Here you find 10 crystals that contain cobalt, each with its degree of spin polarisation near the Fermi level, Fermi velocity and maximum atomic spin moment. These numbers come from LDA calculations run in GPAW 26.7.0.

| crystal | structure | degree of spin polarisation (%) | mean Fermi velocity (×10⁵ m/s) | max. spin moment of an atom (μB) |
|---|---|---|---|---|
| MnCoSb | half-Heusler | 99.93 | 3.88 | 2.8 |
| CoAg | NiAs type | 74.67 | 2.87 | 1.6 |
| CoNiCu | P3m1 | 63.71 | 3.07 | 1.5 |
| FeCoNi2 | C2/m | 56.07 | 2.73 | 2.3 |
| CoPt | P4/mmm | 50.76 | 3.98 | 1.7 |
| Co3Ge | Cu3Au type | 33.83 | 1.75 | 0.4 |
| CoW3 | Fm-3m | 23.73 | 2.50 | 0.9 |
| NbCo2Pt | Heusler | 12.66 | 2.13 | 0.1 |
| CoRh | Pmmn | 8.81 | 2.73 | 1.5 |
| NbAlCo2 | Heusler | 2.51 | 2.24 | 0.7 |

Crystals with a larger maximum atomic spin moment mostly have a higher Fermi velocity as well. This does not hold for FeCoNi2 and CoNiCu. The maximum atomic spin moment of FeCoNi2 is larger (2.3 μB against 1.5 μB), but its Fermi velocity of 2.73 ×10⁵ m/s is lower than the 3.07 ×10⁵ m/s of CoNiCu.